## Calculated change in volume per atom and substitution energy for point defects in crystals that contain aluminium

The change in volume per atom and substitution energy of 21 point defects in crystals that contain aluminium, calculated at the PBE level with GPAW 26.7.0, are listed in the table.

| crystal | crystal structure | defect | change in volume (%) | substitution energy (eV) |
|---|---|---|---|---|
| MgAlAg2 | Heusler | Pd-doped, cell of 32 atoms | -0.71 | -1.472 |
| Al5AuW2 | P4/mmm | Zn-doped, cell of 32 atoms | -1.22 | -0.924 |
| TiAlGa | I-4m2 | Ni-doped, cell of 24 atoms | -1.64 | -0.254 |
| BaAlGe | P-6m2 | Zn-doped, +2.25% biaxial strain in the (0001) plane, cell of 24 atoms | -0.41 | -0.165 |
| AlIn2As3 | I-4m2 | Ga-doped, cell of 30 atoms | 0.20 | 0.294 |
| YAl2Ge2 | P-3m1 | Sb-doped, cell of 30 atoms | 2.05 | 0.578 |
| Al4CuIr | I422 | Ni-doped, cell of 24 atoms | -0.42 | 0.637 |
| Be5Al4Fe2 | C2/m | Zn-doped, cell of 33 atoms | 1.97 | 0.752 |
| Al4RhIr | I4/mmm | Ni-doped, cell of 24 atoms | -0.99 | 0.939 |
| AlIn5P6 | Pm | Cd-doped, cell of 24 atoms | -0.24 | 0.962 |
| AlCo | P4/mmm | Ge-doped, −0.5% biaxial strain in the (001) plane, cell of 32 atoms | 0.49 | 0.984 |
| LiAl | Fd-3m | In-doped, cell of 32 atoms | 2.90 | 1.202 |
| Al2BAs3 | P3m1 | Ge-doped, cell of 24 atoms | -0.11 | 1.359 |
| Ga3AlAs4 | P3m1 | Sn-doped, cell of 32 atoms | 2.30 | 1.402 |
| AlGa5As6 | R3 | Si-doped, cell of 24 atoms | -0.20 | 1.502 |
| GaAlAs2 | Pmn2_1 | Si-doped, cell of 32 atoms | 0.17 | 1.727 |
| Al2InAs3 | P3m1 | Pb-doped, −1% biaxial strain in the (0001) plane, cell of 24 atoms | 2.21 | 1.917 |
| Zn2AlCuSe4 | I-42m | Pb-doped, cell of 32 atoms | 3.10 | 2.064 |
| Al2AsP | P3m1 | Hg-doped, cell of 36 atoms | 1.06 | 2.155 |
| AlGaH6 | Imma | Sn-doped, cell of 32 atoms | 7.46 | 2.161 |
| Al3CuRu | I4mm | Pb-doped, cell of 25 atoms | 3.91 | 2.515 |

- With 2.515 eV, the substitution energy of Pb-doped Al3CuRu is the highest in the set. The lowest substitution energy, -1.472 eV, is calculated for Pd-doped MgAlAg2.
- A larger change in volume per atom is generally accompanied by a higher substitution energy, although the trend is not strict.
- One counterexample is found in Sb-doped YAl2Ge2, whose change in volume per atom is larger than that of Si-doped AlGa5As6 (2.05 % against -0.20 %) while its substitution energy is lower (0.578 eV against 1.502 eV).
- A further exception was found for Zn-doped Be5Al4Fe2 and Ge-doped Al2BAs3. The larger change in volume per atom was obtained for Zn-doped Be5Al4Fe2 (1.97 % against -0.11 %), yet its substitution energy (0.752 eV) is lower than that of Ge-doped Al2BAs3 (1.359 eV).

All defects are neutral. Their energies are given with respect to exchange of atoms with the pure elements.